Calculated maximum atomic spin moment and band gap on the k-point mesh of 15 crystals that contain gallium are given below. Method: r2SCAN. Program: VASP. All crystal structures come from a prior relaxation with PBE+U. Gaps under 0.1 eV are given as zero. Mean atomic masses are taken from the formulas, not from the calculations.

| crystal | structure | max. spin moment of an atom (μB) | mean atomic mass (u) | gap on the k-point mesh (eV) |
|---|---|---|---|---|
| GaTl2NiF7 | Imma | 1.8 | 60.92 | 3.1 |
| Ga2Tl2Co2O9 | Pbam | 0.1 | 54.00 | 0.0 |
| Cs2V2Ga2O7 | C2/m | 1.8 | 47.63 | 1.3 |
| Sr2GaCoO5 | Fmmm | 2.9 | 42.65 | 0.5 |
| GaCoAgF6 | P321 | 2.8 | 38.95 | 2.0 |
| Ga2FeO4 | Imma | 3.6 | 37.04 | 0.0 |
| Mn2Ga4O9 | Pbam | 3.7 | 35.52 | 0.9 |
| MnGa2O5 | Cmcm | 2.9 | 34.30 | 0.9 |
| AlGaCo4O7 | P6_3/mmc | 2.6 | 34.19 | 0.7 |
| GaNi2PO6 | Cmcm | 1.7 | 31.41 | 1.7 |
| K2GaCoF7 | Imma | 2.8 | 30.89 | 1.8 |
| Na2GaCoF7 | Imma | 2.8 | 27.97 | 1.7 |
| Li2Mn3GaO8 | P2/c | 3.8 | 26.89 | 0.4 |
| Mg3VGaO6 | Cm | 1.9 | 26.32 | 0.0 |
| Li2GaCoF7 | Imma | 2.8 | 25.05 | 1.7 |

The mean band gap on the k-point mesh is 0.6 eV among the 10 crystals that contain oxygen and 2.1 eV among the others. Band gap on the k-point mesh and maximum atomic spin moment show no clear relation in this table.